## Lattice parameter c and transverse speed of sound of crystals of space group P31m that contain sulfur

This table lists 10 crystals of space group P31m that contain sulfur. For each one it gives the lattice parameter c and transverse speed of sound. All values were calculated with PET-OMAD-S in UPET 0.3.1.

```
crystal         c (Å)  transverse speed of sound (km/s)
Cd3Hg3Te2SeS3  7.0785                             1.422
Cd6Se5S        6.9745                             1.620
Zn2CdHg3Se3S3  6.7247                             1.658
Cd6SeS5        6.7677                             1.796
Mg6Te2SeS3     6.8156                             2.006
Zn6Te5S        6.9135                             2.075
MgZn5Te3S3     6.7569                             2.154
AlGa2Ag3S6     6.7374                             2.257
Al2GaAg3S6     6.7431                             2.515
Zn6TeS5        6.3464                             2.608
```

Now compare the lattice parameter c with the transverse speed of sound. A larger lattice parameter c mostly comes with a lower transverse speed of sound. Here's an exception. The lattice parameter c of Zn6Te5S, 6.9135 Å, is larger than the 6.7247 Å of Zn2CdHg3Se3S3. Even so, the transverse speed of sound of Zn6Te5S is higher: 2.075 km/s, where Zn2CdHg3Se3S3 has 1.658 km/s. Average the transverse speed of sound over the 4 crystals that contain cadmium. You get 1.624 km/s. Over the rest, 2.269 km/s. For the transverse speed of sound, the two ends are Zn6TeS5 at 2.608 km/s and Cd3Hg3Te2SeS3 at 1.422 km/s. Here's a pair worth a look. Lattice parameter c: 6.7247 Å for Zn2CdHg3Se3S3, 6.7431 Å for Al2GaAg3S6. Close. Transverse speed of sound: 1.658 km/s and 2.515 km/s. Not close.

We cannot tell from these calculations whether each crystal can actually be made. Some exist only on paper.